**Effective hole mass, effective electron mass, mean nearest-neighbour distance and minimum direct gap for a set of crystals that contain nitrogen: calculated values**

The table below lists the effective hole mass, effective electron mass, mean nearest-neighbour distance and minimum direct gap of 8 crystals that contain nitrogen, calculated with PBE in CP2K 2026.2.

| crystal | structure | hole mass (mₑ) | electron mass (mₑ) | mean nearest-neighbour distance (Å) | minimum direct gap (eV) |
|---|---|---|---|---|---|
| Sc3InN4 | R-3m | 0.402 | 0.431 | 2.2694 | 1.65 |
| ScAlGaN3 | Imm2 | 0.486 | 0.506 | 2.0896 | 2.04 |
| YGaN2 | Cm | 1.776 | 0.282 | 2.0409 | 1.86 |
| Al2InN3 | Cm | 0.629 | 0.222 | 1.9432 | 1.61 |
| Al2InN3 | P6_3mc | 0.720 | 0.217 | 1.9380 | 1.21 |
| Sc2InBN4 | P3m1 | 0.566 | 0.236 | 1.9198 | 1.00 |
| AlInBN3 | P3m1 | 0.558 | 0.260 | 1.7777 | 0.84 |
| MgPbC2N4 | C2/m | 0.439 | 0.430 | 1.5345 | 1.59 |

No crystal in the table exceeds the mean nearest-neighbour distance of Sc3InN4, which is 2.2694 Å, and none falls below that of MgPbC2N4, which is 1.5345 Å. A larger minimum direct gap mostly goes together with a larger mean nearest-neighbour distance in this table. One departure from the trend concerns MgPbC2N4 and Sc2InBN4. With a minimum direct gap of 1.59 eV, MgPbC2N4 lies above Sc2InBN4 at 1.00 eV, but its mean nearest-neighbour distance, 1.5345 Å, is smaller than that of Sc2InBN4, 1.9198 Å.